**Table of Young's modulus, longitudinal speed of sound and Poisson's ratio for crystals that contain oxygen**

This report covers 10 crystals that contain oxygen. Their Young's modulus, longitudinal speed of sound and Poisson's ratio were obtained from SevenNet-l3i5+D3(BJ) calculations carried out with SevenNet.

<table>
<tr><th>crystal</th><th>Young's modulus (GPa)</th><th>longitudinal speed of sound (km/s)</th><th>Poisson's ratio</th></tr>
<tr><td>Si2SnO6 (C2)</td><td>57</td><td>4.30</td><td>0.234</td></tr>
<tr><td>Li2SbOF5 (P3_1)</td><td>85</td><td>4.89</td><td>0.237</td></tr>
<tr><td>Ba3Hf2SnO9 (P-3m1)</td><td>244</td><td>6.06</td><td>0.241</td></tr>
<tr><td>In4GeO8 (C2/m)</td><td>100</td><td>4.46</td><td>0.263</td></tr>
<tr><td>MgSiO3 (R3c)</td><td>315</td><td>9.93</td><td>0.265</td></tr>
<tr><td>BaSrZrTiO6 (F-43m)</td><td>228</td><td>7.10</td><td>0.268</td></tr>
<tr><td>Mg2HfTiO6 (R3)</td><td>199</td><td>6.77</td><td>0.289</td></tr>
<tr><td>Li2C2SN2O (Pm)</td><td>25</td><td>4.67</td><td>0.311</td></tr>
<tr><td>Sr2SiCO6 (R32)</td><td>58</td><td>5.11</td><td>0.338</td></tr>
<tr><td>Cd4SiGeO8 (P2/m)</td><td>148</td><td>5.91</td><td>0.357</td></tr>
</table>

In the Young's modulus column the two ends are MgSiO3 and Li2C2SN2O: MgSiO3 has the highest Young's modulus with 315 GPa, and Li2C2SN2O the lowest Young's modulus with 25 GPa. Crystals with a higher Young's modulus tend to have a higher longitudinal speed of sound as well, though this is not a strict rule. An example that breaks the trend is In4GeO8, which has a higher Young's modulus than Sr2SiCO6 (100 GPa and 58 GPa) but a longitudinal speed of sound that is lower (4.46 km/s and 5.11 km/s). Calculations of this kind do not tell us whether all of these crystals can actually be made. Some of them exist only on paper.